Calculated minimum direct gap and formation energy for crystals that contain chlorine

I calculated the minimum direct gap and formation energy of 7 crystals that contain chlorine with PBE+D3(BJ), using CP2K, and the values are collected in the table below.

| crystal | structure | minimum direct gap (eV) | formation energy (eV/atom) |
|---|---|---|---|
| RbCl | rock salt | 4.9 | −2.14 |
| MgB2Cl8 | P-3m1 | 3.3 | −1.07 |
| LiAlBr2Cl2 | Cm | 3.2 | −1.62 |
| Ba2SnPbCl8 | P4mm | 3.1 | −1.91 |
| CaSnNCl | R3m | 1.8 | −1.13 |
| BaSnNCl | R3m | 1.6 | −0.90 |
| SiAsCl | Ima2 | 1.0 | −0.06 |

The spread in formation energy is set by SiAsCl, at −0.06 eV/atom, and RbCl, at −2.14 eV/atom. Where the minimum direct gap is larger, the formation energy is mostly lower. I'd point out MgB2Cl8 and Ba2SnPbCl8 as a counterexample. MgB2Cl8 has a minimum direct gap of 3.3 eV and Ba2SnPbCl8 one of 3.1 eV, while their formation energies are −1.07 eV/atom and −1.91 eV/atom, so the formation energy of MgB2Cl8 is higher. These results don't show which of the crystals can be made. Some of them exist only on paper.